The values in the table were not taken from experiment but calculated with r2SCAN in the unnamed code: they gave the substitution energy, maximum gap near the Fermi level, change in volume per atom and distance to the site's neighbours of 7 point defects in crystals that contain indium.

| crystal | crystal structure | defect | substitution energy (eV) | max. gap near the Fermi level (eV) | change in volume (%) | mean distance to neighbours (Å) |
|---|---|---|---|---|---|---|
| InP | zinc blende | Lu-doped, cell of 32 atoms | −1.43 | 1.2 | 0.9 | 2.6359 |
| LiInSe2 | I4_1/amd | Cl-doped, cell of 32 atoms | −0.98 | 0.5 | −0.6 | 2.8630 |
| KInP2S7 | C2 | Ge-doped, cell of 33 atoms | 1.07 | 2.4 | 1.0 | 2.2219 |
| InAgS2 | I-42d | Pb-doped, cell of 32 atoms | 1.59 | 0.6 | 1.5 | 2.6867 |
| GaIn2AsP2 | Cm | Hg-doped, cell of 36 atoms | 1.66 | 0.7 | −0.2 | 2.5646 |
| InSb | zinc blende | Mo-doped, cell of 32 atoms | 3.05 | 0.3 | −1.0 | 2.6571 |
| La2ScInO6 | P2_1/c | Pb-doped, cell of 40 atoms | 3.27 | 1.9 | 2.0 | 2.2863 |

The largest distance to the site's neighbours in the table belonged to Cl-doped LiInSe2, at 2.8630 Å, while Ge-doped KInP2S7 had the smallest distance to the site's neighbours, at 2.2219 Å. Crystals with a larger maximum gap near the Fermi level mostly had a smaller distance to the site's neighbours, though the tendency was not strict. For Lu-doped InP compared with Hg-doped GaIn2AsP2, the tendency was reversed. The maximum gap near the Fermi level was 1.2 eV against 0.7 eV, while the distance to the site's neighbours was 2.6359 Å against 2.5646 Å, so Lu-doped InP had the larger maximum gap near the Fermi level and still the larger distance to the site's neighbours.